Calculations with LDA in VASP 6.6.1 were carried out for 11 crystals that contain silicon. The resulting minimum direct gap, minimum optical phonon frequency and volume per atom are summarized in the table.

\begin{tabular}{lrrr}
\hline
crystal & minimum direct gap (eV) & min. optical phonon at Γ (cm⁻¹) & volume per atom (Å³) \\
\hline
ZrSi3O8 (P2/m) & 1.22 & 148.8 & 8.9 \\
SiSnC2 (P3m1) & 2.10 & 83.3 & 12.9 \\
K2SiF6 (Fm-3m) & 7.81 & 80.3 & 13.1 \\
Si5Ge3 (Amm2) & 0.47 & 77.1 & 20.6 \\
SiGe (Pmm2) & 0.50 & 77.0 & 20.9 \\
Si5Ge3 (Cm) & 0.72 & 75.8 & 20.8 \\
MgSiAs2 (I-42d) & 1.05 & 72.5 & 22.9 \\
SiGe (Pmna) & 0.45 & 71.6 & 21.1 \\
Si5Ge3 (P3m1) & 0.53 & 61.6 & 20.8 \\
SiGe (P6\_3/mmc) & 0.64 & 59.6 & 21.1 \\
SiSn (P3m1) & 0.31 & 39.7 & 26.2 \\
\hline
\end{tabular}

Across the table, a higher minimum optical phonon frequency mostly coincides with a smaller volume per atom. Counter to the trend, MgSiAs2 shows a volume per atom of 22.9 Å³, which is larger than the 20.8 Å³ found for Si5Ge3 (P3m1), even though MgSiAs2 has the higher minimum optical phonon frequency (72.5 cm⁻¹ against 61.6 cm⁻¹).